Here we compare 10 films with (001) faces by their surface energy and mean nearest-neighbour distance. Every value comes from a SevenNet-0+D3(BJ) calculation in SevenNet.

| crystal | crystal structure | film | surface energy (J/m²) | mean nearest-neighbour distance (Å) |
|---|---|---|---|---|
| MgO(001) | rock salt | 6.2 Å | 1.333 | 2.0973 |
| SiGeO4(001) | P-42_1m | 11.1 Å | 2.668 | 1.8080 |
| ScNbO4(001) | P2/c | 10.1 Å | 1.416 | 1.9400 |
| MgSiO3(001) | C2/m | 22.2 Å | 1.762 | 1.7012 |
| CsI(001) | rock salt | 11.4 Å | 0.115 | 3.8365 |
| SiO2(001) | C2/c | 10.3 Å | 2.221 | 1.5903 |
| Mg2ZnO3(001) | Immm | 9.1 Å | 2.507 | 2.0494 |
| MgZr2O5(001) | Cmcm | 15.6 Å | 1.673 | 2.0073 |
| GeO2(001) | rutile | 5.8 Å | 1.271 | 1.8100 |
| RhAsTe(001) | P2_13 | 6.2 Å | 1.033 | 2.4807 |

Where the mean nearest-neighbour distance is larger, the surface energy tends to be lower. The trend does not hold for Mg2ZnO3(001) and GeO2(001). The mean nearest-neighbour distance of Mg2ZnO3(001) (2.0494 Å) exceeds that of GeO2(001) (1.8100 Å), while the surface energy of Mg2ZnO3(001) (2.507 J/m²) is higher than the 1.271 J/m² of GeO2(001).